## Volume per atom and band gap on the k-point mesh of crystals that contain thallium from calculation

The following table gives the volume per atom and band gap on the k-point mesh for 13 crystals that contain thallium. These values come from PBE+U calculations carried out in VASP. Zero stands for any gap under 0.1 eV. The mean atomic mass follows from the formula alone and does not depend on the calculations.

| crystal | mean atomic mass (u) | volume per atom (Å³) | gap on the k-point mesh (eV) |
|---|---|---|---|
| TlNi3F7 (Imma) | 46.7 | 13.20 | 3.2 |
| ZnTl2FeF7 (Imma) | 60.3 | 16.23 | 2.9 |
| VTl2I6O18 (P-1) | 55.9 | 17.04 | 1.7 |
| Na5TlFeO4 (Cc) | 39.9 | 15.38 | 1.4 |
| Cr2TlCoO6 (C2/m) | 46.3 | 12.32 | 1.2 |
| TlFe5O8 (C2/m) | 43.7 | 12.12 | 0.8 |
| CrTlO3 (Pnma) | 60.9 | 11.65 | 0.7 |
| Tl2CoAuF6 (P-1) | 77.9 | 17.26 | 0.6 |
| Gd4TbTl3 (I4/mcm) | 175.1 | 29.64 | 0.0 |
| MnAlTl2O4 (Imma) | 69.3 | 13.40 | 0.0 |
| Eu6TlFeNi (Immm) | 136.7 | 32.98 | 0.0 |
| Gd2Tl3Au6 (R-3c) | 191.8 | 23.84 | 0.0 |
| Sr2Tl2FeO6 (I4/mmm) | 66.9 | 15.13 | 0.0 |

ZnTl2FeF7 and CrTlO3 are close in mean atomic mass (60.3 u versus 60.9 u) but differ clearly in band gap on the k-point mesh (2.9 eV versus 0.7 eV). The band gap on the k-point mesh mostly decreases as the mean atomic mass increases. The trend does not hold for ZnTl2FeF7 and TlFe5O8. Although the mean atomic mass of ZnTl2FeF7 is higher (60.3 u compared with 43.7 u), its band gap on the k-point mesh is larger, at 2.9 eV against 0.8 eV. TlNi3F7 and Na5TlFeO4 likewise do not follow the tendency. The mean atomic mass is higher for TlNi3F7 (46.7 u) than for Na5TlFeO4 (39.9 u), whereas the band gap on the k-point mesh is larger for TlNi3F7 (3.2 eV) than for Na5TlFeO4 (1.4 eV). The mean band gap on the k-point mesh is 2.2 eV among the 3 crystals that contain fluorine and 0.6 eV among the rest.